The following table covers 14 crystals of space group C2 that contain phosphorus. The mean nearest-neighbour distance and band gap given there were calculated in VASP 6.6.1 with PBE. I should add that the mean atomic mass comes from the formula, not from the calculations.

| crystal | mean nearest-neighbour distance (Å) | mean atomic mass (u) | band gap (eV) |
|---|---|---|---|
| Al3As2PO12 | 1.6670 | 25.2 | 4.074 |
| Sb2AsPO10 | 1.7233 | 36.4 | 2.131 |
| NaGaP2S7 | 2.1773 | 34.5 | 1.970 |
| Al5Sb2P3 | 2.4508 | 47.1 | 1.246 |
| ZnAl2P2I2 | 2.4352 | 62.2 | 1.111 |
| Ga2AsP | 2.4162 | 61.3 | 0.819 |
| Zn2GeP2Cl2 | 2.3093 | 48.0 | 0.769 |
| Ga4P3F3 | 2.0982 | 42.9 | 0.717 |
| Ta4As3P | 2.5845 | 122.4 | 0.000 |
| Nb8AsP7 | 2.5368 | 64.7 | 0.000 |
| In4SbAsP2 | 2.6430 | 89.7 | 0.000 |
| In6SbAsP4 | 2.6177 | 84.1 | 0.000 |
| In2AsP | 2.6121 | 83.9 | 0.000 |
| TaNbP2 | 2.5354 | 84.0 | 0.000 |

The mean band gap is 2.144 eV for the 3 crystals that contain aluminium, against 0.582 eV for the rest. Crystals with a higher mean atomic mass tend, on the whole, to have a smaller band gap. For ZnAl2P2I2 and Ga4P3F3 the tendency is reversed. The mean atomic mass is 62.2 u for ZnAl2P2I2 and 42.9 u for Ga4P3F3, while the band gap is 1.111 eV and 0.717 eV, so that the band gap of ZnAl2P2I2 is larger despite its higher mean atomic mass.